### Crystals of space group P-43m that contain carbon: calculated lattice parameter a and formation energy

For 13 crystals of space group P-43m that contain carbon, the lattice parameter a and formation energy listed in the table are results of calculations carried out with UPET 0.3.1 at the PET-MAD-S 1.6 level.

| crystal | a (Å) | formation energy (eV/atom) |
|---|---|---|
| Si3SnC4 | 4.5355 | 0.031 |
| HfTa3C4 | 4.8655 | −0.340 |
| Ta4Ge3C | 5.5378 | 0.641 |
| Ge3Sn4C | 5.8575 | 0.329 |
| Ti4GeC3 | 4.9580 | −0.082 |
| Ta4GeC3 | 5.0727 | 0.057 |
| Nb4Ge3C | 5.5553 | 0.492 |
| Sn7C | 6.1793 | 0.386 |
| SiSn3C4 | 4.8731 | 0.537 |
| Si4GeC3 | 4.6462 | 0.161 |
| Zr4GeC3 | 5.3133 | −0.241 |
| Sn3C5 | 4.6888 | 1.119 |
| Si5C3 | 4.6365 | 0.134 |

The highest formation energy in the set belongs to Sn3C5 (1.119 eV/atom), and the lowest to HfTa3C4 (−0.340 eV/atom). Within this table, the formation energy and the lattice parameter a show no clear relation to each other. For the 5 crystals that contain tin, the mean formation energy comes to 0.480 eV/atom, and for the remaining crystals to 0.103 eV/atom.